Mean nearest-neighbour distance and density of crystals of two elements

This entry collects mean nearest-neighbour distance and density of 7 crystals of two elements. We calculated everything with PBE, using CP2K.

| crystal | mean nearest-neighbour distance (Å) | density (g/cm³) |
|---|---|---|
| Ge9C (Imm2) | 2.3136 | 5.172 |
| Si9Ge (Cm) | 2.3696 | 2.608 |
| RhGe (wurtzite) | 2.3927 | 6.913 |
| Ta3S4 (P6_3/m) | 2.4763 | 8.317 |
| CoSb2 (Pnnm) | 2.5755 | 7.990 |
| RuPb2 (rutile) | 2.7068 | 10.591 |
| CuAu (P4/mmm) | 2.7394 | 14.419 |

There is a general tendency for a larger mean nearest-neighbour distance to come with a higher density. Not every pair follows it. For Si9Ge the mean nearest-neighbour distance is 2.3696 Å and for Ge9C it is 2.3136 Å, but the density of Si9Ge (2.608 g/cm³) is lower than that of Ge9C (5.172 g/cm³).